This table gives volume per atom and density for 10 crystals that contain germanium. Calculations done in SIESTA 5.4.2 at the revPBE level. Not computed: mean atomic mass. It is fixed by the formula.

| crystal | structure | mean atomic mass (u) | volume per atom (Å³) | density (g/cm³) |
|---|---|---|---|---|
| HfTiSi2Ge2 | P2 | 71 | 16.517 | 7.168 |
| Co4Si3Ge | R3 | 49 | 11.467 | 7.107 |
| Ni4Si3Ge | R3 | 49 | 12.171 | 6.679 |
| Zr3GeO8 | I-42m | 40 | 11.452 | 5.731 |
| In2SiGeO7 | Cm | 40 | 13.258 | 5.037 |
| SiGe2Sn | P-4m2 | 73 | 26.807 | 4.523 |
| SiGe3 | P-4m2 | 61 | 23.987 | 4.257 |
| Si3Ge4Sn | P-43m | 62 | 24.789 | 4.132 |
| HfGeO4 | F-43m | 53 | 26.400 | 3.303 |
| Na2ZnGe | Cmcm | 46 | 24.528 | 3.114 |

Density runs from 3.114 g/cm³ for Na2ZnGe up to 7.168 g/cm³ for HfTiSi2Ge2. Where the volume per atom is larger, the density is mostly lower. Compare HfTiSi2Ge2 and Zr3GeO8. HfTiSi2Ge2 has the larger volume per atom, 16.517 Å³ against 11.452 Å³. But its density is higher, 7.168 g/cm³ against 5.731 g/cm³. Mean atomic mass: 71 u for HfTiSi2Ge2, 40 u for Zr3GeO8. Density is mean atomic mass over volume per atom. So HfTiSi2Ge2 is denser than Zr3GeO8, although its volume per atom is larger. 7 crystals contain silicon. Their mean density is 5.558 g/cm³. The others average 4.049 g/cm³.